Below are 13 crystals that contain oxygen with their band gap and birefringence. I computed every value in the unnamed code at the r2SCAN+D3(BJ) level. All structures come from an earlier relaxation with r2SCAN, and I used them as they were.

```
crystal    structure  band gap (eV)  birefringence, extraordinary less ordinary index
Al3GaO6          R-3           5.73                                             -0.07
MgHfO3           R-3           5.62                                             -0.14
MgGeO3           R-3           4.85                                             -0.08
HfZnO3           R-3           4.61                                             -0.12
Mg2GeSnO6         R3           4.02                                             -0.09
LiNbO3           R3c           4.00                                             -0.06
SrO2          I4/mmm           3.48                                              0.08
Cs3NbO8        I-42m           3.38                                              0.00
LuVO4       I4_1/amd           3.32                                              0.18
K3NbO8         I-42m           3.30                                              0.00
ZnGeO3           R-3           3.19                                             -0.04
BaO2          I4/mmm           2.69                                              0.07
GeO2          rutile           2.50                                              0.08
```

Most crystals with a larger band gap come out with a lower birefringence. Against this tendency, the birefringence of SrO2 (0.08) is higher than that of ZnGeO3 (-0.04), although SrO2 has a larger band gap (3.48 eV against 3.19 eV). In this table Al3GaO6 reaches the largest band gap, 5.73 eV, while GeO2 has the smallest band gap, 2.50 eV.